**Comparing densities of states near the Fermi level across crystals with the rock-salt structure**

We used PySCF 2.15.1 with revPBE to calculate the densities of states near the Fermi level of 13 crystals with the rock-salt structure. The table shows what came out. The structures we used were relaxed beforehand with a different method, PBEsol. We did not need any calculation for the mean atomic mass, because it comes straight from the formula.

```
crystal	DOS within 0.2 eV of the Fermi level (states/eV per atom)	mean atomic mass (u)
ScN	0.02	29.48
ZnSe	0.26	72.18
TaC	0.31	96.48
NiO	0.35	37.35
NbC	0.36	52.46
LuS	0.40	103.52
LaO	0.42	77.45
YS	0.43	60.48
HgS	0.43	116.33
LaS	0.47	85.48
ZrO	0.48	53.61
ScS	0.51	38.51
SmS	0.57	91.21
```

The density of states near the Fermi level ranges from 0.02 states/eV per atom for ScN up to 0.57 states/eV per atom for SmS. In this table we could not see any clear relation between the mean atomic mass and the density of states near the Fermi level. The series ScS 0.51 states/eV per atom, YS 0.43 states/eV per atom, LaS 0.47 states/eV per atom swaps one element for the next one down its group, and the density of states near the Fermi level goes up at some steps and down at others. We split the table into the 6 crystals that contain sulfur and the others. The mean density of states near the Fermi level is 0.47 states/eV per atom for the first group and 0.31 states/eV per atom for the second.